Computed density of states near the Fermi level and substitution energy for silicon-doped crystals

For 10 silicon-doped crystals, the density of states near the Fermi level and substitution energy were calculated with PBEsol in VASP 6.6.1 and are given in the table.

| crystal | crystal structure | defect | DOS within 0.4 eV of the Fermi level (states/eV per atom) | substitution energy (eV) |
|---|---|---|---|---|
| Sc2Al | P6_3/mmc | Si-doped, cell of 36 atoms | 1.13 | -0.73 |
| Nb6BiSb | Pm-3 | Si-doped, cell of 32 atoms | 0.78 | -0.12 |
| Al3Ga | Cmmm | Si-doped, cell of 32 atoms | 0.39 | 0.44 |
| Ti4AlGeC2 | P-6m2 | Si-doped, cell of 32 atoms | 0.39 | 0.10 |
| SnP | rock salt | Si-doped, cell of 32 atoms | 0.33 | 0.66 |
| Cu4SbAs | P4mm | Si-doped, cell of 24 atoms | 0.30 | 0.11 |
| Ga | Cmce | Si-doped, cell of 32 atoms | 0.23 | 0.40 |
| AlCu | C2/m | Si-doped, cell of 30 atoms | 0.21 | 0.50 |
| Ga2SbP | P3m1 | Si-doped, cell of 36 atoms | 0.17 | 1.26 |
| B3PN2 | P3m1 | Si-doped, cell of 24 atoms | 0.09 | 1.14 |

The density of states near the Fermi level tends to fall as the substitution energy rises across the table. Si-doped Al3Ga has a higher substitution energy than Si-doped Cu4SbAs, 0.44 eV against 0.11 eV. Its density of states near the Fermi level is nevertheless higher, 0.39 states/eV per atom against 0.30 states/eV per atom.

Another exception concerns Si-doped SnP and Si-doped Ga. The substitution energy of Si-doped SnP is higher (0.66 eV against 0.40 eV), but its density of states near the Fermi level is higher (0.33 states/eV per atom against 0.23 states/eV per atom for Si-doped Ga). The highest substitution energy in the table belongs to Si-doped Ga2SbP, at 1.26 eV, and the lowest to Si-doped Sc2Al, at -0.73 eV.